Results for crystals that contain vanadium: density, mean nearest-neighbour distance and formation energy

Using UPET at the PET-OMat-S level, we calculated the density, mean nearest-neighbour distance and formation energy of 9 crystals that contain vanadium. The values are listed below. The mean atomic mass is not a result of the calculations. It follows directly from the chemical formula.

| crystal | structure | density (g/cm³) | mean nearest-neighbour distance (Å) | formation energy (eV/atom) | mean atomic mass (u) |
|---|---|---|---|---|---|
| Ti3VB4 | Pm | 4.81 | 2.058 | -0.836 | 29.7 |
| ZrVSi2 | Pmmm | 5.27 | 2.652 | -0.342 | 49.6 |
| VMoB4 | P-6m2 | 5.98 | 1.906 | -0.522 | 31.7 |
| NbVWSi6 | I4mm | 6.64 | 2.589 | -0.387 | 55.1 |
| Nb2V | I4/mmm | 7.83 | 2.749 | 0.057 | 78.9 |
| Hf2V2SiGe | P4mm | 9.48 | 2.616 | -0.668 | 93.3 |
| Ta3VSi4 | Pmmm | 9.57 | 2.571 | -0.222 | 88.3 |
| ScTa2V | Pmm2 | 10.38 | 2.800 | 0.248 | 114.4 |
| VW | Cmmm | 13.14 | 2.650 | -0.065 | 117.4 |

The density ranges from 4.81 g/cm³ for Ti3VB4 to 13.14 g/cm³ for VW. As the mean atomic mass becomes higher, the density mostly becomes higher too, with some exceptions. Compare ZrVSi2 with VMoB4: ZrVSi2 has the higher mean atomic mass (49.6 u against 31.7 u) but the lower density (5.27 g/cm³ against 5.98 g/cm³). Density is the mean atomic mass divided by the volume per atom. For ZrVSi2 the mean atomic mass is higher than for VMoB4, but the volume per atom is larger as well (15.62 Å³ against 8.80 Å³), and this is enough to make ZrVSi2 the less dense of the two.